Gap between filled and empty levels and change in volume per atom in point defects in crystals that contain silicon

Values of gap between filled and empty levels and change in volume per atom are given for 15 point defects in crystals that contain silicon. All were obtained from HSE06 calculations performed with VASP 6.6.1.

```
crystal      crystal structure                      defect  gap between filled and empty levels (eV)  change in volume (%)
SiC                     P6_3mc                    16.7% Mo                                       0.0                  3.83
Mg8SiGe3                 Pm-3m  Bi-doped, cell of 24 atoms                                       0.0                  2.85
WSi2                    P6_222                     16.7% S                                       0.0                  2.37
SiO2                    P6_322   H-doped, cell of 36 atoms                                       2.3                  1.34
ZnSiO3                     R3m                     16.7% N                                       1.6                  1.04
Si2PbC3                   P3m1                     5.56% B                                       0.0                  0.74
MgSiP2                   I-42d  Ga-doped, cell of 64 atoms                                       0.0                  0.45
SiSn                     P-3m1                     6.25% P                                       0.0                  0.23
Si                        Cmcm  Ni-doped, cell of 36 atoms                                       0.4                 -1.00
Sc2Si2O7                  C2/m  Mn-doped, cell of 33 atoms                                       3.1                 -1.14
CdCuAgSiTe4                I-4  Au-doped, cell of 40 atoms                                       0.0                 -1.50
SiSn6O8                  F-43m                    16.7% Ge                                       2.4                 -2.19
CdSiP2                   I-42d                      25% Zn                                       2.0                 -2.43
Si3Bi2O9                P6_3/m  Ti-doped, cell of 28 atoms                                       3.4                 -2.86
Y2Si2O7                   C2/m                      25% Sc                                       6.7                 -3.10
```

The change in volume per atom ranges from -3.10 % for Y2Si2O7 with 25% Sc to 3.83 % for SiC with 16.7% Mo. Crystals with a larger change in volume per atom generally have a smaller gap between filled and empty levels. Contrary to this tendency, the gap between filled and empty levels of H-doped SiO2 (2.3 eV) is larger than that of Au-doped CdCuAgSiTe4 (0.0 eV), even though the change in volume per atom of H-doped SiO2 (1.34 %) is larger than that of Au-doped CdCuAgSiTe4 (-1.50 %).